Crystals that contain lithium and their band gaps

We calculated the band gaps of 11 crystals that contain lithium. The method was PW91. The calculations ran in VASP 6.6.1. Before these calculations, all structures were relaxed with PBE. Unlike the other values, the mean atomic mass is fixed by the formula.

<table>
<tr><th>crystal</th><th>structure</th><th>mean atomic mass (u)</th><th>band gap (eV)</th></tr>
<tr><td>LiInO</td><td>P4/mmm</td><td>45.9</td><td>0.00</td></tr>
<tr><td>Li2Pd2PtSN8</td><td>C2/m</td><td>40.4</td><td>0.00</td></tr>
<tr><td>LiBiO3</td><td>R-3c</td><td>52.8</td><td>0.57</td></tr>
<tr><td>Li2PdO2</td><td>Immm</td><td>30.5</td><td>1.15</td></tr>
<tr><td>Li2Nb2PbO7</td><td>I4/mmm</td><td>43.2</td><td>1.49</td></tr>
<tr><td>Li2Ta2PbO7</td><td>I4/mmm</td><td>57.9</td><td>2.22</td></tr>
<tr><td>LiNbO3</td><td>R-3c</td><td>29.6</td><td>2.40</td></tr>
<tr><td>Li2TaSbO6</td><td>R-3</td><td>41.3</td><td>2.91</td></tr>
<tr><td>LiNbO3</td><td>R3c</td><td>29.6</td><td>3.52</td></tr>
<tr><td>LiScF4</td><td>R-3m</td><td>21.3</td><td>5.94</td></tr>
<tr><td>LiAlO2</td><td>R-3m</td><td>16.5</td><td>6.16</td></tr>
</table>

The mean atomic mass and the band gap tend to move in opposite directions. There may be exceptions. Not every pair follows the trend. For Li2Ta2PbO7, the mean atomic mass is 57.9 u and the band gap is 2.22 eV. For Li2Pd2PtSN8, they are 40.4 u and 0.00 eV. So Li2Ta2PbO7 has the higher mean atomic mass but the larger band gap.